# Calculated ionisation energy and electron affinity of films that contain oxygen

The ionisation energy and electron affinity of 13 films that contain oxygen follow, all computed in SIESTA 5.4.2 with WC. A prior relaxation with PBE supplies the structures used here.

```
crystal           crystal structure    film  ionisation energy (eV)  electron affinity (eV)
LaYO3(11-20)                   P3m1   3.8 Å                    4.28                     0.9
La2LuYO6(11-20)                P3m1   3.8 Å                    4.15                     1.0
KCaCO3F(11-20)                P-6m2  10.3 Å                    5.43                     1.1
Ba2ZnMoO6(110)                Fm-3m   5.8 Å                    5.16                     3.0
AlGaO3(0001)                    R-3   8.9 Å                    6.62                     3.1
Na2TaNbO6(11-20)                R-3  11.1 Å                    6.20                     3.6
TiO2(001)                      Pnma   9.1 Å                    6.25                     3.9
MgZn2HgO4(11-20)               P3m1   6.7 Å                    5.36                     4.3
NaCuO2(010)                    C2/m   4.2 Å                    4.61                     4.6
LaNbSi2O8(100)                I-4m2  10.4 Å                    6.91                     4.6
GaInO3(0001)                    R-3  14.3 Å                    6.15                     4.6
ZnSnO3(0001)                    R-3  14.3 Å                    6.76                     5.1
SiGeO4(100)                    Cmmm  12.3 Å                    8.03                     5.6
```

At the top in ionisation energy stands SiGeO4(100) with 8.03 eV, at the bottom La2LuYO6(11-20) with 4.15 eV. Sorting by ionisation energy roughly sorts by electron affinity too: the higher the ionisation energy, the larger the electron affinity, on the whole. Exceptions exist, among them AlGaO3(0001) and NaCuO2(010). The ionisation energy of AlGaO3(0001) is higher (6.62 eV versus 4.61 eV), while its electron affinity is smaller (3.1 eV versus 4.6 eV). The crystals KCaCO3F(11-20) and MgZn2HgO4(11-20) have nearly the same ionisation energy, 5.43 eV and 5.36 eV, but clearly different electron affinities, 1.1 eV and 4.3 eV.